## A look at the net spin moment per atom, volume per atom and band gap of crystals of four elements

Using VASP and PBEsol+U, I worked out the net spin moment per atom, volume per atom and band gap of 10 crystals of four elements. The results are gathered in the table.

```json
[
  {"crystal": "SrEuMg4Sb4 (P2/m)", "net moment per atom (μB)": 0.700, "volume per atom (Å³)": 29.403, "band gap (eV)": 0.6},
  {"crystal": "MgMnTeSe (Pmm2)", "net moment per atom (μB)": 1.250, "volume per atom (Å³)": 29.246, "band gap (eV)": 1.2},
  {"crystal": "MgCr4CdSe8 (F-43m)", "net moment per atom (μB)": 0.857, "volume per atom (Å³)": 22.291, "band gap (eV)": 0.4},
  {"crystal": "LiCrAsI (P3m1)", "net moment per atom (μB)": 0.755, "volume per atom (Å³)": 21.599, "band gap (eV)": 0.0},
  {"crystal": "LiCrAsBr (P3m1)", "net moment per atom (μB)": 0.774, "volume per atom (Å³)": 19.345, "band gap (eV)": 0.0},
  {"crystal": "LiCrAsCl (P3m1)", "net moment per atom (μB)": 0.799, "volume per atom (Å³)": 17.930, "band gap (eV)": 0.0},
  {"crystal": "Ba2FePbO6 (Fm-3m)", "net moment per atom (μB)": 0.398, "volume per atom (Å³)": 13.802, "band gap (eV)": 0.0},
  {"crystal": "CaLa2CrO6 (R-3)", "net moment per atom (μB)": 0.200, "volume per atom (Å³)": 12.993, "band gap (eV)": 0.0},
  {"crystal": "CaY2CrO6 (R-3)", "net moment per atom (μB)": 0.200, "volume per atom (Å³)": 12.575, "band gap (eV)": 0.0},
  {"crystal": "HfVSn2O8 (Immm)", "net moment per atom (μB)": 0.083, "volume per atom (Å³)": 11.703, "band gap (eV)": 1.7}
]
```

The volume per atom and the net spin moment per atom largely move in step: the larger the one, the larger the other, as a rule. SrEuMg4Sb4 and LiCrAsCl break the pattern. With 29.403 Å³, SrEuMg4Sb4 has the larger volume per atom (against 17.930 Å³ for LiCrAsCl), while its net spin moment per atom of 0.700 μB is smaller than the 0.799 μB of LiCrAsCl. In the series LiCrAsCl 0.799 μB, LiCrAsBr 0.774 μB, LiCrAsI 0.755 μB, one element is replaced by its heavier neighbour in the same group each time, and the net spin moment per atom goes down each time. For SrEuMg4Sb4 and MgMnTeSe, the volumes per atom of 29.403 Å³ and 29.246 Å³ are practically the same, while the net spin moments per atom of 0.700 μB and 1.250 μB differ clearly. If I separate the 4 crystals that contain oxygen from the others, their mean net spin moment per atom comes to 0.220 μB, compared with 0.856 μB.